### Mean nearest-neighbour distance and density for a set of crystals of three elements

For 14 crystals of three elements, the mean nearest-neighbour distance and density were calculated with MACE-MPA-0 using MACE. The results are given below. The mean atomic mass is not a calculated result but follows from the formula.

| crystal | structure | mean atomic mass (u) | mean nearest-neighbour distance (Å) | density (g/cm³) |
|---|---|---|---|---|
| NaH2N | I-4 | 10 | 1.3975 | 1.268 |
| GeSn3O8 | P3m1 | 46 | 1.8539 | 2.786 |
| Sc3AlC | Pm-3m | 35 | 2.4343 | 3.176 |
| LiTi2O4 | Imm2 | 24 | 1.9664 | 3.834 |
| Ga5SbAs4 | R3m | 77 | 2.4992 | 5.150 |
| MgSb2O6 | P4_2/mnm | 40 | 2.0096 | 5.815 |
| AlAuS2 | R-3m | 72 | 2.3632 | 6.008 |
| Hf2SnSe6 | Immm | 106 | 2.7698 | 7.313 |
| Co4NiGe | P-6m2 | 61 | 2.3342 | 8.880 |
| FeRh2Sb | I4/mmm | 96 | 2.7439 | 10.472 |
| Co3PtRh | R3m | 95 | 2.5263 | 12.183 |
| MnNi5Pt2 | Cmmm | 92 | 2.5913 | 12.211 |
| Hf5C2N3 | R-3m | 96 | 2.2691 | 13.354 |
| FeCoPt2 | Pmmm | 126 | 2.6770 | 15.152 |

Hf2SnSe6 shows the largest mean nearest-neighbour distance, 2.7698 Å, while NaH2N shows the smallest mean nearest-neighbour distance, 1.3975 Å. The mean nearest-neighbour distance is mostly larger where the mean atomic mass is higher, though not in every case. Hf5C2N3 and Ga5SbAs4 run against this tendency: Hf5C2N3 has the higher mean atomic mass (96 u against 77 u), yet its mean nearest-neighbour distance is smaller (2.2691 Å against 2.4992 Å).